Electron affinity, surface energy and ionisation energy of films that contain tellurium

This table lists the electron affinity, surface energy and ionisation energy of 14 films that contain tellurium, calculated with r2SCAN in GPAW 26.7.0.

```
crystal            crystal structure    film  electron affinity (eV)  surface energy (J/m²)  ionisation energy (eV)
Mg5Te3Se2(100)                  C2/m   4.6 Å                   3.520                   0.32                   5.586
AuTeI(001)                    P2_1/c   7.1 Å                   4.705                   0.14                   6.256
CdPbTeSe(11-20)                  R3m   6.4 Å                   3.199                   0.24                   5.178
GeSnTeSe(11-20)                  R3m   6.3 Å                   4.192                   0.35                   4.930
HgCdTe2(11-20)                  P3m1   6.9 Å                   3.768                   0.19                   5.532
MgPb2Te2Se(110)                 I4mm   6.3 Å                   3.713                   0.16                   4.715
ZnBeHgTe3(010)                    Cm   4.3 Å                   3.349                   0.21                   5.569
GaCuTe2(110)                   I-42d   4.2 Å                   3.661                   0.32                   5.145
ZnCd2TeSe2(11-20)               P3m1   6.6 Å                   3.817                   0.37                   5.732
Tl2CdGeTe4(100)                I-42m  12.5 Å                   4.465                   0.18                   5.519
Cd2TeSe(100)                  P4/nmm   4.2 Å                   3.996                   0.31                   4.967
ZnCd2Te2Se(010)                 Imm2   4.4 Å                   3.579                   0.26                   5.457
SnPbTeSe(11-20)                  R3m   8.8 Å                   3.622                   0.22                   4.694
PbTe(001)                  rock salt  16.1 Å                   3.607                   0.22                   4.743
```

Within the table, the surface energy is highest for ZnCd2TeSe2(11-20), at 0.37 J/m², and lowest for AuTeI(001), at 0.14 J/m². In this table, the electron affinity and the surface energy show no clear relation. A similar electron affinity does not imply a similar surface energy: GaCuTe2(110) (3.661 eV, 0.32 J/m²) and PbTe(001) (3.607 eV, 0.22 J/m²) are an example.